For each of 13 crystals of space group P2_1/c, the table gives the minimum direct gap, density and mean nearest-neighbour distance, computed with PBEsol using the VASP code.

| crystal | minimum direct gap (eV) | density (g/cm³) | mean nearest-neighbour distance (Å) |
|---|---|---|---|
| CO2 | 6.2 | 3.27 | 1.3709 |
| HfS2 | 1.1 | 6.93 | 2.5100 |
| CsHSO4 | 5.6 | 3.37 | 1.5700 |
| CsInSe3 | 1.4 | 4.65 | 2.7208 |
| Sr3Ge2As4 | 0.7 | 4.86 | 2.6659 |
| BaPTe3 | 1.0 | 5.48 | 2.6336 |
| RuSbTe | 0.8 | 8.92 | 2.6031 |
| HfSe2 | 0.8 | 8.36 | 2.6413 |
| WTeO6 | 1.8 | 6.80 | 1.9046 |
| TiSe2O6 | 2.6 | 3.96 | 1.7399 |
| SrBiO3 | 1.1 | 7.43 | 2.2247 |
| HfO2 | 4.0 | 10.33 | 2.0654 |
| La2CdSnO6 | 1.3 | 7.11 | 2.1461 |

CO2 has the largest minimum direct gap in the table, 6.2 eV, and Sr3Ge2As4 the smallest minimum direct gap, 0.7 eV. A larger mean nearest-neighbour distance tends to go with a smaller minimum direct gap in this table. The comparison of CsInSe3 with RuSbTe goes against the trend. With 2.7208 Å to 2.6031 Å, CsInSe3 has the larger mean nearest-neighbour distance, but with 1.4 eV to 0.8 eV, its minimum direct gap is the larger of the two. Averaged over the 7 crystals that contain oxygen, the minimum direct gap is 3.2 eV. For the others, it is 1.0 eV. Moving one element down its group, the minimum direct gap falls at every step: HfO2 4.0 eV, HfS2 1.1 eV, HfSe2 0.8 eV.